# Densities of crystals of space group R3m that contain tellurium

For 16 crystals of space group R3m that contain tellurium, the densities were calculated with PBE, using VASP 6.6.1, and are listed in the table. Unlike the other columns, the mean atomic mass is taken from the formula, not calculated.

```
crystal	density (g/cm³)	mean atomic mass (u)
Mg5Te3	2.920	63.04
Mg5Te2	3.422	53.82
Be3Te2Se	4.333	60.20
Mg3Cd2Te5	4.416	93.57
Be4TeSe3	4.434	50.07
Mg2Zn3Te5	4.663	88.28
Mg2Cd3Te5	4.785	102.38
ScInTeSe	5.318	91.59
LaTe4	5.445	129.86
CdTeSe3	5.490	95.38
BeTe4	5.638	103.88
Ge3SnTe4	5.868	105.88
GeSn3Te4	6.013	117.39
SnTe	6.132	123.16
PbTe	7.846	167.40
Bi2Te2O	8.293	137.83
```

As a rule, the density is higher where the mean atomic mass is higher, though the trend is not strict. The trend does not hold for Mg5Te3 and Be4TeSe3. Although Mg5Te3 has a higher mean atomic mass (63.04 u versus 50.07 u), its density is lower, at 2.920 g/cm³ compared with 4.434 g/cm³. Mg5Te3 is the less dense of the two even though its atoms are heavier. The reason is that they take up more room, 35.9 Å³ per atom against 18.8 Å³ for Be4TeSe3, and density is mean atomic mass over volume per atom.